### Minimum direct gap, ionisation energy and electron affinity of films with (11-20) faces

The table below gives the calculated minimum direct gap, ionisation energy and electron affinity of 19 films with (11-20) faces, obtained with SCAN in VASP 6.6.1. The geometries used here come from an earlier relaxation with PBE.

```
crystal,crystal structure,film,minimum direct gap (eV),ionisation energy (eV),electron affinity (eV)
YAlO3(11-20),R-3c,10.6 Å,4.56,6.770,2.224
BN(11-20),wurtzite,10.2 Å,4.84,6.980,2.436
MgCdSeS(11-20),P3m1,8.4 Å,2.53,6.344,3.818
LaLuO3(11-20),P3m1,7.5 Å,3.58,4.392,1.074
PbSnS2(11-20),R-3m,8.4 Å,1.44,4.727,3.414
AlInSbAs(11-20),R3m,6.6 Å,0.70,5.138,4.647
GeTe(11-20),–,"13 Å, Ge at the surface",0.74,4.901,4.211
Ge(11-20),P6_3/mmc,"12.2 Å, H-capped",1.03,4.525,3.500
KBiO3(11-20),R-3c,6.0 Å,0.38,6.004,5.629
NaYF4(11-20),R-3m,7.9 Å,6.97,8.152,1.186
Al2Ga3As3P2(11-20),R3m,4.0 Å,2.20,5.711,3.660
CdSiN2(11-20),R3m,9.5 Å,0.52,5.155,4.664
Mg3Bi2(11-20),P-3m1,4.7 Å,1.09,4.696,3.633
Al2AsP(11-20),R3m,9.9 Å,1.55,5.755,4.579
CdHgTeSe(11-20),R3m,4.6 Å,1.73,5.569,3.836
In2PN(11-20),P3m1,9.7 Å,0.49,5.270,4.831
Al4GaP5(11-20),R3m,3.9 Å,2.56,6.225,3.725
Cs6IClO2(11-20),P-6m2,12.2 Å,1.42,2.133,0.709
MgCdSe2(11-20),P3m1,8.6 Å,2.44,6.375,3.933
```

On the whole, the electron affinity is smaller where the minimum direct gap is larger. Not every pair fits. Al4GaP5(11-20) has a minimum direct gap of 2.56 eV and Cs6IClO2(11-20) one of 1.42 eV, yet the electron affinity of Al4GaP5(11-20) (3.725 eV) is larger than that of Cs6IClO2(11-20) (0.709 eV).

The tendency also fails for MgCdSe2(11-20) and Ge(11-20), where MgCdSe2(11-20) has the larger minimum direct gap, at 2.44 eV against 1.03 eV, while its electron affinity of 3.933 eV is larger than the 3.500 eV of Ge(11-20). For PbSnS2(11-20) and Cs6IClO2(11-20) the minimum direct gap is almost equal (1.44 eV, 1.42 eV), whereas the electron affinity is 3.414 eV for one and 0.709 eV for the other.